The table below lists the volume per atom, formation energy and density of 8 crystals that contain platinum, calculated with r2SCAN in VASP. The column with the mean atomic mass is derived from the formula, not from the calculated results.

| crystal | volume per atom (Å³) | formation energy (eV/atom) | mean atomic mass (u) | density (g/cm³) |
|---|---|---|---|---|
| La3Pt3Bi4 (I-43d) | 26.8 | -1.033 | 183.79 | 11.4 |
| PtWGe (Amm2) | 15.7 | 0.110 | 150.52 | 15.9 |
| Nb2PtIrW2Mo2 (P1) | 16.1 | -0.195 | 141.59 | 14.6 |
| NiPt (CsCl type) | 12.9 | -0.007 | 126.89 | 16.3 |
| Pt5S4 (P2_1/c) | 16.9 | -0.417 | 122.63 | 12.1 |
| NiCu9Pt2 (Cmmm) | 12.1 | -0.091 | 85.06 | 11.7 |
| Mn2Ni5Pt (P4/mmm) | 11.9 | -0.284 | 74.80 | 10.4 |
| Al3Cu2Pt (P4/mmm) | 13.5 | -0.481 | 67.19 | 8.3 |

In terms of formation energy, PtWGe comes out on top with 0.110 eV/atom, and La3Pt3Bi4 at the bottom with -1.033 eV/atom. Formation energy and density follow each other loosely: the crystals with a higher formation energy are mostly those with a higher density. An exception is found for PtWGe and NiPt: PtWGe has the higher formation energy of the two (0.110 eV/atom against -0.007 eV/atom), yet its density is lower (15.9 g/cm³ against 16.3 g/cm³).